# Properties of crystals of space group I4/m: density and mean nearest-neighbour distance

In the following table, 9 crystals of space group I4/m are compared by their density and mean nearest-neighbour distance, as calculated with MACE-MPA-0 in MACE. The mean atomic mass is not a calculated result but follows directly from the chemical formula.

| crystal | density (g/cm³) | mean atomic mass (u) | mean nearest-neighbour distance (Å) |
|---|---|---|---|
| TiAu4 | 15.9 | 167.15 | 2.8407 |
| TiSnPb2O6 | 8.5 | 67.70 | 2.1299 |
| HfTi4N5 | 7.3 | 44.00 | 2.1168 |
| Sr2NiWO6 | 6.6 | 51.38 | 2.0998 |
| Sr2PtSO6 | 6.5 | 49.84 | 1.9493 |
| Ba2CaWO6 | 6.4 | 59.46 | 2.1735 |
| Ba4SrO5 | 5.7 | 71.69 | 2.6811 |
| Na4IrO4 | 4.6 | 38.69 | 2.0989 |
| CrHO2 | 3.4 | 21.25 | 1.4584 |

At 2.8407 Å, TiAu4 has the largest mean nearest-neighbour distance in the table, and CrHO2, at 1.4584 Å, has the smallest. As a rule, though with some exceptions, the mean atomic mass is higher for crystals whose mean nearest-neighbour distance is larger. The tendency does not hold for HfTi4N5 and Sr2NiWO6: HfTi4N5 has the larger mean nearest-neighbour distance of the two, 2.1168 Å against 2.0998 Å, but its mean atomic mass, 44.00 u, is lower than that of Sr2NiWO6, 51.38 u.